For 13 crystals that contain sulfur, the volumes per atom were calculated with PET-OMat-S in UPET 0.3.1. The results are listed in the table below. The mean atomic mass follows from the formula of each crystal and therefore does not depend on the calculations.

```
crystal     structure  mean atomic mass (u)  volume per atom (Å³)
CdCuS2            R3m                  60.0                 21.51
Lu2S3            R-3c                  89.2                 23.85
K2SnAs2S6         P-3                  49.0                 26.77
Pb8Te3Se4S       P3m1                 149.3                 39.35
Hg4TeSeS2        P3m1                 134.1                 30.36
Sc3MnS4         Pm-3m                  39.8                 17.61
Cd3HgSe2S2         Cm                  95.0                 28.21
CaSO4           F-43m                  22.7                 25.81
ZrTi6MoS16       Immm                  41.1                 20.10
Na6SeS2        I4/mmm                  31.2                 24.65
MgCd2S3          P3m1                  57.6                 25.11
Tl2SeS           Ima2                 129.9                 29.13
GaInTeS          Fmmm                  86.1                 28.25
```

Sorted by volume per atom, the crystals fall roughly into the same order by mean atomic mass. A larger volume per atom usually comes with a higher mean atomic mass. The tendency does not hold for K2SnAs2S6 and Lu2S3. The volume per atom of K2SnAs2S6, 26.77 Å³, is larger than that of Lu2S3, 23.85 Å³, but its mean atomic mass, 49.0 u, is lower than the 89.2 u of Lu2S3. Pb8Te3Se4S has the largest volume per atom in the table (39.35 Å³). The smallest volume per atom is found for Sc3MnS4 (17.61 Å³).